We compute the band gaps of 7 crystals of space group I-42d with PBE+D3(BJ), using Quantum ESPRESSO 7.5, and collect the results in the table below. We relax all crystal structures with PBEsol before these calculations. Unlike the other columns, the mean atomic mass is not a calculated result. It follows from the formula alone.

<table>
<tr><th>crystal</th><th>mean atomic mass (u)</th><th>band gap (eV)</th></tr>
<tr><td>ZnSnAs2</td><td>83.48</td><td>0.000</td></tr>
<tr><td>ZnGeAs2</td><td>71.96</td><td>0.202</td></tr>
<tr><td>AlCuSe2</td><td>62.12</td><td>0.990</td></tr>
<tr><td>ZnSiAs2</td><td>60.83</td><td>1.129</td></tr>
<tr><td>MgCdSe2</td><td>73.66</td><td>1.610</td></tr>
<tr><td>MgCdS2</td><td>50.21</td><td>2.239</td></tr>
<tr><td>Ge2SiN4</td><td>32.77</td><td>2.504</td></tr>
</table>

Of all entries, Ge2SiN4 shows the largest band gap, at 2.504 eV, while ZnSnAs2 shows the smallest band gap, at 0.000 eV. A larger band gap mostly goes with a lower mean atomic mass in this set.

The trend does not hold for MgCdSe2 and AlCuSe2. Although the band gap of MgCdSe2 is larger (1.610 eV against 0.990 eV), its mean atomic mass is higher (73.66 u against 62.12 u). For the 3 entries that contain zinc, the average band gap comes to 0.444 eV, while the remaining entries average 1.836 eV.

PBE+D3(BJ) usually underestimates band gaps relative to measurement.